Shear modulus, elastic constant C12, elastic constant C33 and elastic constant C11 in crystals that contain tellurium

Here we look at 12 crystals that contain tellurium. The table shows their shear modulus, elastic constant C12, elastic constant C33 and elastic constant C11. We calculated these values with PBEsol, using VASP.

| crystal | structure | shear modulus (GPa) | C12 (GPa) | C33 (GPa) | C11 (GPa) |
|---|---|---|---|---|---|
| Li3NbTe3Se | R3m | 3.79 | 4.06 | 13 | 12 |
| MgHg2Te3 | I-4m2 | 12.89 | 23.76 | 48 | 63 |
| Cd5Te4Se | R3m | 14.00 | 35.63 | 72 | 68 |
| AlAuTe2 | I-42d | 19.89 | 48.36 | 72 | 74 |
| BaTe3 | P-42_1m | 20.05 | 29.00 | 46 | 48 |
| ZnAl2Te4 | I-4 | 20.92 | 24.20 | 52 | 52 |
| BaLiTeF | P4/nmm | 22.59 | 18.74 | 44 | 78 |
| Bi4Te2Se | R-3m | 22.85 | 23.65 | 51 | 79 |
| Zn2CdTeS2 | P3m1 | 23.49 | 43.18 | 109 | 97 |
| Zn5Te4Se | I-4 | 24.99 | 36.49 | 74 | 81 |
| Al3CuAs2Te2 | P-4m2 | 30.92 | 30.44 | 91 | 114 |
| Al6TeO12 | R-3 | 116.80 | 136.05 | 339 | 381 |

Now compare the elastic constant C12 with the elastic constant C33. Crystals with a higher elastic constant C12 mostly have a higher elastic constant C33 as well. This is a tendency, not a strict rule. Not every crystal follows this trend. Compare AlAuTe2 with Al3CuAs2Te2. AlAuTe2 has the higher elastic constant C12 of the two, 48.36 GPa against 30.44 GPa. Yet its elastic constant C33 is lower, 72 GPa against 91 GPa. Some crystals contain aluminium. There are 4 of them. On average, their elastic constant C33 is 138 GPa. For the others, the average is 57 GPa.